### Table of band gap, formation energy and effective electron mass: crystals that contain tin

Here we compare 9 crystals that contain tin by their band gap, formation energy and effective electron mass. The values are not measured but calculated, with PBE+D3(BJ) in SIESTA.

| crystal | band gap (eV) | formation energy (eV/atom) | electron mass (mₑ) |
|---|---|---|---|
| MgSnO2 (P2_1/m) | 1.691 | -1.9144 | 0.66 |
| K3Ba2NaSn2O8 (P1) | 1.457 | -1.9349 | 0.36 |
| KBa2Na3Sn2O8 (P1) | 1.415 | -1.9346 | 0.34 |
| KBaNaSnO4 (P-1) | 1.311 | -1.9287 | 0.34 |
| MgZn2SnO4 (C2/m) | 1.071 | -1.5686 | 0.68 |
| SiSnC2 (P3m1) | 0.971 | 0.4440 | 0.33 |
| Sn3Se2S4 (Cm) | 0.862 | -0.4923 | 0.34 |
| Zn2Cd2GeSnO8 (Pmm2) | 0.419 | -1.4288 | 0.15 |
| Sn4Se3S5 (P3m1) | 0.375 | -0.4994 | 0.33 |

- There is a tendency for effective electron mass and band gap to go together: a larger effective electron mass generally comes with a larger band gap.
- Compare MgZn2SnO4 with K3Ba2NaSn2O8. The effective electron mass of MgZn2SnO4 is 0.68 mₑ, that of K3Ba2NaSn2O8 0.36 mₑ, and yet the band gap of MgZn2SnO4 (1.071 eV) is smaller than that of K3Ba2NaSn2O8 (1.457 eV).
- Of all the crystals listed, MgZn2SnO4 has the largest effective electron mass (0.68 mₑ) and Zn2Cd2GeSnO8 the smallest (0.15 mₑ).